## Table of crystals of space group Cmmm with volume per atom and bulk modulus

What follows is a table of 7 crystals of space group Cmmm. The volume per atom and bulk modulus in it were calculated at the PBEsol level with the unnamed code.

```
crystal,volume per atom (Å³),bulk modulus (GPa)
ZrTi2N,14.721,149
LuWO4,12.434,201
ScWO4,11.495,214
Sc4AlInN6,11.001,209
LaWO4,14.236,173
ThLaPt4Si4,17.726,159
ZrTi2C,15.434,131
```

As a rough rule, crystals with a larger volume per atom here tend to have a lower bulk modulus, though not in every case. For ScWO4 and Sc4AlInN6, the volume per atom is 11.495 Å³ and 11.001 Å³, and the bulk modulus is 214 GPa and 209 GPa. Here the crystal with the larger volume per atom has the higher bulk modulus, against the tendency.

If you take the 3 entries that contain oxygen, their bulk modulus averages 196 GPa. For the others the average is 162 GPa. The bulk modulus ranges from 131 GPa for ZrTi2C up to 214 GPa for ScWO4.